### Crystals of space group P4/mmm that contain zinc: minimum optical phonon frequency and elastic constant C13

For 12 crystals of space group P4/mmm that contain zinc, the minimum optical phonon frequency and elastic constant C13 were calculated with PBE. The calculations were done in the unnamed plane-wave code. The table shows the results.

| crystal | min. optical phonon at Γ (cm⁻¹) | C13 (GPa) |
|---|---|---|
| ZnFe2Co | 162.6 | 145.36 |
| ZnAgPt2 | 66.5 | 141.36 |
| LiZnPt2 | 93.2 | 115.23 |
| ZnGaCu2 | 90.6 | 105.16 |
| LaZnPt2 | 53.2 | 97.92 |
| TiVZn6 | 110.1 | 88.59 |
| LiZnCu2 | 144.8 | 73.80 |
| Li2ZnSeO | -35.8 | 54.69 |
| Y2ZnPt | 81.8 | 54.40 |
| ZnSnPF | -55.9 | 38.35 |
| Mg6Zn2PN | -145.4 | 24.78 |
| Mg6Zn2AlN | -156.8 | 13.04 |

Among these crystals, the minimum optical phonon frequency is highest for ZnFe2Co, with 162.6 cm⁻¹. It is lowest for Mg6Zn2AlN, with -156.8 cm⁻¹. The elastic constant C13 and the minimum optical phonon frequency seem to rise together. There may be exceptions to this. The trend does not hold for ZnAgPt2 and LiZnCu2. ZnAgPt2 has an elastic constant C13 of 141.36 GPa, while LiZnCu2 has 73.80 GPa. However, ZnAgPt2 has a minimum optical phonon frequency of 66.5 cm⁻¹, which is lower than the 144.8 cm⁻¹ of LiZnCu2. The table lists the phonon frequencies. Imaginary frequencies are written in it as negative values. Such a frequency shows that the structure is not stable in this form.